## A worked example: minimum direct gaps in crystals of space group Pmm2

We calculated the minimum direct gaps of 13 crystals of space group Pmm2 with PBE+D3(BJ), running the calculations in VASP. The table gathers the results. The mean atomic mass in the table is not a result of the calculations. It follows directly from the chemical formula.

| crystal | mean atomic mass (u) | minimum direct gap (eV) |
|---|---|---|
| CuAuICl | 105.7 | 0.202 |
| Zn3HgTe2Se2 | 101.2 | 0.306 |
| ZrTiI2N2 | 70.2 | 0.424 |
| La2HSe2I | 93.9 | 0.561 |
| GaB3AsN3 | 27.4 | 0.744 |
| Al2GaInN4 | 36.8 | 0.799 |
| W3MoSe8 | 106.6 | 1.050 |
| W3MoSe4S4 | 91.0 | 1.063 |
| SiC3 | 16.0 | 1.119 |
| Al2Se2BrCl | 54.5 | 1.457 |
| GaB3PN3 | 21.9 | 1.531 |
| ZrSiGe2O8 | 32.7 | 2.535 |
| AlGaB2N4 | 21.8 | 2.805 |

In this table, minimum direct gap and mean atomic mass tend to pull against each other, with a larger minimum direct gap in most cases pairing with a lower mean atomic mass. Not every pair follows this rule. W3MoSe8 has a larger minimum direct gap than ZrTiI2N2 (1.050 eV against 0.424 eV), yet its mean atomic mass is higher: 106.6 u against 70.2 u. Start by finding the ends of the range. AlGaB2N4 has the largest minimum direct gap in the table, 2.805 eV, and CuAuICl has the smallest minimum direct gap, 0.202 eV. Averaged over the 3 crystals that contain iodine, the minimum direct gap is 0.396 eV, compared with 1.341 eV for the remaining crystals.